Below you'll find 11 crystals with the spinel structure that contain oxygen with their band gap and mean nearest-neighbour distance. These are calculated values. The method was r2SCAN, run in VASP 6.6.1. The mean atomic mass column comes straight from the formula, not from any calculation.

| crystal | band gap (eV) | mean nearest-neighbour distance (Å) | mean atomic mass (u) |
|---|---|---|---|
| LiCo2O4 | 0.00 | 1.886 | 27.0 |
| TiCu2O4 | 0.00 | 1.913 | 34.1 |
| Al2CuO4 | 0.00 | 1.914 | 25.9 |
| CoNi2O4 | 0.00 | 1.918 | 34.3 |
| ZnCu2O4 | 0.28 | 1.960 | 36.6 |
| Mg2SnO4 | 2.70 | 2.002 | 33.0 |
| MnCr2O4 | 2.02 | 2.003 | 31.8 |
| MgRh2O4 | 1.56 | 2.014 | 42.0 |
| Ga2CdO4 | 2.30 | 2.033 | 45.1 |
| MgIr2O4 | 1.56 | 2.046 | 67.5 |
| MnRh2O4 | 1.15 | 2.046 | 46.4 |

Crystals with a higher mean atomic mass mostly have a larger mean nearest-neighbour distance as well. It is a tendency, not a strict rule. Against this, CoNi2O4 has a higher mean atomic mass than MnCr2O4 (34.3 u against 31.8 u). Its mean nearest-neighbour distance, 1.918 Å, is smaller than that of MnCr2O4, 2.003 Å.